For 8 crystals of space group P4/mmm, the table lists volume per atom, minimum direct gap, density and formation energy as calculated at the PBE level in Quantum ESPRESSO 7.5.

```
crystal	volume per atom (Å³)	minimum direct gap (eV)	density (g/cm³)	formation energy (eV/atom)
BaNa4S2I2	35.16	2.104	2.87	-1.33
Cs2BaPbBr6	47.23	2.410	3.83	-1.74
CsHf2InO6	14.31	0.468	8.13	-2.41
HfAl2PbO6	10.45	3.063	8.52	-2.46
Rb2BaZnF6	21.35	4.074	3.79	-2.84
SrHfAl2O6	10.27	2.846	6.73	-2.89
Rb2CaZnF6	16.59	5.538	3.91	-2.99
KYHf2O6	13.69	3.440	7.05	-3.13
```

I find the largest value of density for HfAl2PbO6, 8.52 g/cm³, and the smallest for BaNa4S2I2, 2.87 g/cm³. On the whole, the volume per atom falls as the density rises, though not for every pair.

CsHf2InO6 and SrHfAl2O6 go against this: CsHf2InO6 has the higher density of the two (8.13 g/cm³ against 6.73 g/cm³), yet its volume per atom is larger (14.31 Å³ against 10.27 Å³). The mean atomic mass of CsHf2InO6 is 70.1 u, compared with 41.6 u for SrHfAl2O6. Since density is mass per volume, this heavier average more than makes up for the larger volume per atom of CsHf2InO6, and CsHf2InO6 ends up the denser of the two. With density values of 3.83 g/cm³ and 3.79 g/cm³, Cs2BaPbBr6 and Rb2BaZnF6 are almost equal in this respect, yet their volume per atom differs clearly: 47.23 Å³ against 21.35 Å³. PBE usually gives volumes slightly larger than measured, and so densities slightly too low. These results say nothing about whether each crystal can actually be made. Some of them exist only on paper.